# Calculated values of lattice parameter c and volume per atom for crystals of space group P4/n

The following table contains calculated lattice parameter c and volume per atom for 6 crystals of space group P4/n. The calculations were done with PET-MAD-S 1.6 in UPET.

```
crystal	c (Å)	volume per atom (Å³)
Ba5Br8Cl2	7.30	35.479
Pb5Br8Cl2	7.01	30.675
Ca5Br8Cl2	6.75	27.615
WMoO6	8.16	13.664
CrMoO6	8.84	13.294
MoSO6	8.63	12.280
```

As a rule, though with some exceptions, I find a smaller lattice parameter c for crystals whose volume per atom is larger. For Ba5Br8Cl2 and Ca5Br8Cl2, the trend is reversed: Ba5Br8Cl2 has the larger volume per atom of the two (35.479 Å³ and 27.615 Å³), but the lattice parameter c of Ba5Br8Cl2 (7.30 Å) is larger than that of Ca5Br8Cl2 (6.75 Å). The 3 crystals that contain chlorine have a mean volume per atom of 31.256 Å³, compared with 13.079 Å³ for the others. In this set, the volume per atom is largest for Ba5Br8Cl2 and smallest for MoSO6.